# Formation energy, longitudinal speed of sound and elastic constant C44 across crystals of space group F-43m

We now look at 10 crystals of space group F-43m. Their formation energy, longitudinal speed of sound and elastic constant C44, as given below, come from PET-OMat-S calculations carried out in UPET 0.3.1.

```
crystal    formation energy (eV/atom)  longitudinal speed of sound (km/s)  C44 (GPa)
TiCoNiMo                       -0.055                               5.728       85.5
LaCeCu4                        -0.058                               3.443       14.2
NaInPtPb                       -0.215                               2.758       19.0
BaLiTiH6                       -0.216                               4.473       20.9
TiIrWMo                        -0.328                               5.200       99.4
MnGaPtRu                       -0.369                               4.859      107.0
GaCo4AuS8                      -0.436                               5.688       57.9
Mn4GeS8                        -0.546                               6.049       40.4
TaMnAlRh                       -0.571                               5.848      114.3
YMgAuSn                        -0.629                               3.322       16.9
```

In this table, the longitudinal speed of sound and the formation energy show no clear relation to each other. For the formation energy, the two extremes are TiCoNiMo, at -0.055 eV/atom, and YMgAuSn, at -0.629 eV/atom.